# Effective electron mass, ionisation energy and layer spacing of sheets that contain oxygen, calculated values

I calculated the effective electron mass, ionisation energy and layer spacing of 8 sheets that contain oxygen with PBE+D3(BJ) in Quantum ESPRESSO 7.5. The results are in the table.

| crystal | form | electron mass (mₑ) | ionisation energy (eV) | layer spacing (Å) |
|---|---|---|---|---|
| Mg4H2O5 | 2 layers | 0.9 | 3.63 | 11.9203 |
| MgH2O2 | 5 layers | 0.9 | 4.46 | 4.5951 |
| PbO | 2 layers | 0.3 | 4.70 | 5.9143 |
| CaH2O2 | 2 layers | 0.8 | 4.82 | 4.7774 |
| LaIO | 2 layers | 0.6 | 6.47 | 9.0740 |
| Hg2GeO4 | 2 layers | 0.7 | 6.75 | 3.2071 |
| Ge2CO2 | 4 layers | 0.3 | 7.51 | 6.2596 |
| InClO | 2 layers | 0.3 | 7.68 | 8.1106 |

In this table the layer spacing and the effective electron mass show no clear relation. Mg4H2O5 has the largest layer spacing in the table (11.9203 Å). The smallest layer spacing belongs to Hg2GeO4 (3.2071 Å).